Numerical experiment: effective electron mass and minimum direct gap of crystals that contain chlorine

LDA calculations in CP2K 2026.2 supplied the effective electron mass and minimum direct gap of the 7 crystals that contain chlorine in the following table. No relaxation was performed at this stage. The structures had already been relaxed with r2SCAN. The mean atomic mass is not a calculated result. It follows directly from the chemical formula.

```
crystal              electron mass (mₑ)  mean atomic mass (u)  minimum direct gap (eV)
Cs2NaLaCl6 (P4/mmm)                1.52                 64.04                    3.532
K2SnCl6 (P4/mnc)                   0.54                 45.51                    2.425
CsKCl2 (Cmcm)                      0.43                 60.73                    4.184
K2SnCl6 (Fm-3m)                    0.42                 45.51                    2.134
Tl2AgBiCl6 (Fm-3m)                 0.35                 93.83                    2.033
Rb2AgBiCl6 (Fm-3m)                 0.35                 70.05                    2.507
CsCuCl2 (Cmcm)                     0.33                 66.84                    1.804
```

Sorting the table by effective electron mass shows the minimum direct gap increasing for the most part. An exception is K2SnCl6 (Fm-3m): its effective electron mass is larger than that of Rb2AgBiCl6 (0.42 mₑ against 0.35 mₑ), yet its minimum direct gap is smaller (2.134 eV against 2.507 eV). The 3 crystals that contain caesium have a mean minimum direct gap of 3.173 eV, the remainder one of 2.275 eV.